The table below lists elastic constant C12, density and elastic constant C13 for 9 crystals that contain rubidium. These are calculated values, obtained with PET-MAD-S 1.6 using UPET.

| crystal | structure | C12 (GPa) | density (g/cm³) | C13 (GPa) |
|---|---|---|---|---|
| RbWN2F | P4/mmm | 84.1 | 7.745 | 38.4 |
| RbMg2AsS | I-4m2 | 31.7 | 2.632 | 16.2 |
| CsRbZrF6 | P3m1 | 21.3 | 4.232 | 17.6 |
| CsRbSnF6 | P3m1 | 20.7 | 4.611 | 16.4 |
| Rb2LiRhF6 | P-3m1 | 20.1 | 4.294 | 10.9 |
| Rb4Cd2CS2 | P4/mmm | 12.5 | 3.945 | 10.4 |
| Rb4ZnP2 | R-3m | 11.8 | 2.907 | 8.9 |
| RbWAs2F | P4/mmm | 11.1 | 6.788 | 50.3 |
| RbWP2F | P4/mmm | -70.5 | 5.880 | 59.0 |

Crystals with a higher elastic constant C13 tend to have a higher density as well, though this is a tendency rather than a strict rule. RbMg2AsS and Rb4Cd2CS2 are a case where the trend breaks. Although RbMg2AsS has the higher elastic constant C13, at 16.2 GPa versus 10.4 GPa, its density is lower, at 2.632 g/cm³ versus 3.945 g/cm³. A similar case is RbWP2F against RbWN2F. The elastic constant C13 of RbWP2F is higher (59.0 GPa versus 38.4 GPa), but its density of 5.880 g/cm³ is lower than the 7.745 g/cm³ of RbWN2F. The series RbWN2F 38.4 GPa, RbWP2F 59.0 GPa, RbWAs2F 50.3 GPa changes one element down a group, but the elastic constant C13 neither rises nor falls all the way. Averaged over the 3 entries that contain tungsten, the elastic constant C13 is 49.2 GPa, compared with 13.4 GPa for the remaining ones. The highest elastic constant C13 in the table belongs to RbWP2F (59.0 GPa), and the lowest to Rb4ZnP2 (8.9 GPa).